### Films with (0001) faces that contain nitrogen: calculated surface energy and mean nearest-neighbour distance

In what follows, 6 films with (0001) faces that contain nitrogen are compared by their surface energy and mean nearest-neighbour distance, all calculated with MACE-MPA-0 in MACE.

| crystal | crystal structure | film | surface energy (J/m²) | mean nearest-neighbour distance (Å) |
|---|---|---|---|---|
| Sr3MnN3(0001) | P6_3/m | 5.2 Å | 0.52 | 2.0917 |
| Si3N4(0001) | P6_3/m | 7.3 Å | 2.74 | 1.6877 |
| Sr3CrN3(0001) | P6_3/m | 10.5 Å | 0.54 | 2.1051 |
| Cr2CN(0001) | P-3m1 | 8.1 Å | 1.28 | 1.8967 |
| Sn3N4(0001) | P6_3/m | 6.9 Å | 1.26 | 2.0732 |
| Ge3N4(0001) | P6_3/m | 4.7 Å | 1.72 | 1.8016 |

Across the table, the mean nearest-neighbour distance is largest for Sr3CrN3(0001) (2.1051 Å) and smallest for Si3N4(0001) (1.6877 Å). Where the mean nearest-neighbour distance is larger, the surface energy is usually lower. For Sr3CrN3(0001), the mean nearest-neighbour distance of 2.1051 Å exceeds the 2.0917 Å of Sr3MnN3(0001), yet its surface energy is higher, 0.54 J/m² against 0.52 J/m², contrary to the trend.